The table lists the mean nearest-neighbour distance, minimum direct gap and formation energy of 9 crystals of space group R-3m, calculated with PBEsol in VASP 6.6.1.

| crystal | mean nearest-neighbour distance (Å) | minimum direct gap (eV) | formation energy (eV/atom) |
|---|---|---|---|
| Si3C3N8 | 1.619 | 0.48 | 0.16 |
| YAl2CNO | 1.994 | 1.09 | −1.61 |
| Zr2HfGeO8 | 2.120 | 2.27 | −2.93 |
| Zr2HfTiO8 | 2.126 | 2.06 | −3.38 |
| Al3In2N5 | 2.129 | 1.92 | −0.65 |
| Ba2CuClO2 | 2.290 | 2.29 | −2.19 |
| Ba2AuClO2 | 2.391 | 2.25 | −2.14 |
| Ba2AgClO2 | 2.393 | 2.71 | −2.11 |
| NaYbS2 | 2.725 | 3.11 | −1.89 |

Minimum direct gap: maximum 3.11 eV (NaYbS2), minimum 0.48 eV (Si3C3N8). Minimum direct gap and mean nearest-neighbour distance mostly rise together: a larger minimum direct gap usually means a larger mean nearest-neighbour distance. Counterexample: Zr2HfGeO8 and Al3In2N5. Minimum direct gap: 2.27 eV and 1.92 eV. Mean nearest-neighbour distance: 2.120 Å and 2.129 Å. So Zr2HfGeO8 has the larger minimum direct gap and yet the smaller mean nearest-neighbour distance.